# Substitution energy, change in volume per atom and distance to the site's neighbours for point defects in crystals that contain zinc

Covered here: 8 point defects in crystals that contain zinc, each with its substitution energy, change in volume per atom and distance to the site's neighbours as calculated by PET-OMat-S in UPET.

| crystal | crystal structure | defect | substitution energy (eV) | change in volume (%) | mean distance to neighbours (Å) |
|---|---|---|---|---|---|
| Zn3Cd2O5 | R3m | Al-doped, cell of 30 atoms | −3.109 | −0.8 | 1.833 |
| MgZn2CdO4 | Amm2 | Ag-doped, cell of 32 atoms | 2.503 | −0.7 | 2.253 |
| HfZnCu2S4 | I-4 | Co-doped, cell of 32 atoms | 0.785 | −0.1 | 2.292 |
| MgZnSe2 | P3m1 | P-doped, cell of 36 atoms | 2.480 | −0.1 | 2.450 |
| ScZnAlO4 | R3m | Cu-doped, −3% biaxial strain in the (0001) plane, cell of 28 atoms | 2.425 | 0.1 | 1.965 |
| Ba3Zn2Au2P4 | P-3m1 | Ag-doped, cell of 44 atoms | 0.485 | 0.2 | 2.672 |
| MgTaZnRe | F-43m | V-doped, cell of 32 atoms | 1.026 | 0.4 | 2.799 |
| CaZnNiP2 | I-4m2 | Fe-doped, cell of 25 atoms | 0.494 | 0.8 | 2.323 |

Sorting by change in volume per atom shows a tendency: the larger the change in volume per atom, the larger the distance to the site's neighbours, with some departures. Consider Fe-doped CaZnNiP2 and Ag-doped Ba3Zn2Au2P4. Although the change in volume per atom of Fe-doped CaZnNiP2 is larger (0.8 % against 0.2 %), its distance to the site's neighbours is smaller: 2.323 Å against 2.672 Å. At 0.8 %, the change in volume per atom of Fe-doped CaZnNiP2 is the largest listed. Al-doped Zn3Cd2O5 sits at the other end with −0.8 %. Crystals that contain oxygen, 3 in all, reach a mean change in volume per atom of −0.5 %. The remaining ones come to 0.2 %.